This table covers 7 crystals of space group P3m1. It shows the basal-plane thermal expansion coefficient at 300 K, volume per atom and estimated Vickers hardness of each. The values were computed with PET-OMAD-S, using UPET.

| crystal | basal-plane thermal expansion coefficient at 300 K (×10⁻⁶/K) | volume per atom (Å³) | estimated Vickers hardness (GPa) |
|---|---|---|---|
| In2AsP | 4.55 | 26.795 | 4.08 |
| Al2InP2N | 4.37 | 18.558 | 6.35 |
| InBP2 | 4.72 | 17.605 | 6.79 |
| Al2PN | 10.37 | 14.974 | 6.81 |
| SiGe | 2.97 | 21.274 | 6.88 |
| Ga2InN3 | 5.17 | 12.727 | 11.29 |
| B2PN | 5.31 | 8.677 | 24.30 |

The volume per atom mostly falls as the basal-plane thermal expansion coefficient at 300 K grows. A few crystals may break this pattern. In2AsP and Al2InP2N go against this tendency. In2AsP has the larger basal-plane thermal expansion coefficient at 300 K, 4.55 ×10⁻⁶/K against 4.37 ×10⁻⁶/K. Yet its volume per atom is larger, 26.795 Å³ against 18.558 Å³. 4 crystals contain nitrogen. Their mean basal-plane thermal expansion coefficient at 300 K is 6.30 ×10⁻⁶/K. The mean for the others is 4.08 ×10⁻⁶/K.